Calculated Poisson's ratio and bulk modulus for crystals that contain copper

Calculated with EAM in LAMMPS, the Poisson's ratio and bulk modulus of 10 crystals that contain copper are collected in the table below.

\begin{tabular}{lrrr}
\hline
crystal & structure & Poisson's ratio & bulk modulus (GPa) \\
\hline
AlCuPt2 & I-4m2 & 0.3677 & 208.5 \\
Co4NiCu5Pt2 & Pmm2 & 0.3460 & 161.9 \\
CoNi4Cu & Cm & 0.3037 & 157.5 \\
CoNi2Cu2 & R3m & 0.2922 & 147.4 \\
NiCu6 & C2/m & 0.3369 & 145.8 \\
CoNi2Cu3 & Pmmm & 0.2895 & 135.7 \\
ZrCu4Pd3 & Im-3m & 0.4079 & 130.4 \\
CoCu3 & Cu3Au type & 0.3116 & 129.4 \\
CoCu2 & I4/mmm & 0.3084 & 128.6 \\
CoCuAg2 & R3m & 0.3553 & 126.0 \\
\hline
\end{tabular}

With 208.5 GPa, AlCuPt2 has the highest bulk modulus listed, while CoCuAg2 has the lowest at 126.0 GPa. In these data, Poisson's ratio and bulk modulus do not appear to be related in any clear way.